Computed electron affinity, minimum direct gap and ionisation energy for films that contain silicon

We ran r2SCAN calculations in VASP for 14 films that contain silicon. The table shows the resulting electron affinity, minimum direct gap and ionisation energy. Before the calculations, the structures were relaxed with PBE.

| crystal | crystal structure | film | electron affinity (eV) | minimum direct gap (eV) | ionisation energy (eV) |
|---|---|---|---|---|---|
| TaSiC2(11-20) | R3m | 6.4 Å | 4.04 | 0.5 | 4.35 |
| Si3GeC2(100) | Imm2 | 9.7 Å | 4.78 | 0.9 | 5.47 |
| SiGe(100) | Pmma | 9.9 Å, H-capped | 3.37 | 1.4 | 4.70 |
| Si3Ge(001) | C2/m | 13.4 Å, H-capped | 3.68 | 1.4 | 4.90 |
| Si2Ge(11-20) | P3m1 | 7.9 Å, H-capped | 3.34 | 1.5 | 4.82 |
| Si3N4(0001) | P6_3/m | 4.4 Å | 4.46 | 1.7 | 6.03 |
| TiSiO4(100) | Cmmm | 12.6 Å | 6.25 | 1.7 | 7.98 |
| Si3Sn(11-20) | R3m | 4.1 Å, H-capped | 2.98 | 2.3 | 5.25 |
| SiGe5(100) | Imm2 | 4.0 Å, H-capped | 2.97 | 2.3 | 5.16 |
| SiC(110) | zinc blende | 6.2 Å, H-capped | 2.50 | 2.9 | 5.36 |
| SiCO4(110) | C222_1 | 13.5 Å | 5.43 | 3.7 | 9.08 |
| SiGeO4(001) | P2_1/c | 4.7 Å | 3.77 | 4.8 | 8.53 |
| MgSiO3(0001) | R-3 | 9.2 Å | 0.68 | 4.9 | 5.41 |
| HfSiO4(110) | I4_1/amd | 9.4 Å | 3.34 | 4.9 | 8.26 |

Crystals that contain oxygen (5 of them) average 4.0 eV in minimum direct gap, the rest 1.7 eV. Where the minimum direct gap is larger, the ionisation energy is usually higher too. SiGe5(100) is an exception. Its minimum direct gap is larger than that of Si3GeC2(100) (2.3 eV against 0.9 eV), but its ionisation energy is lower (5.16 eV against 5.47 eV).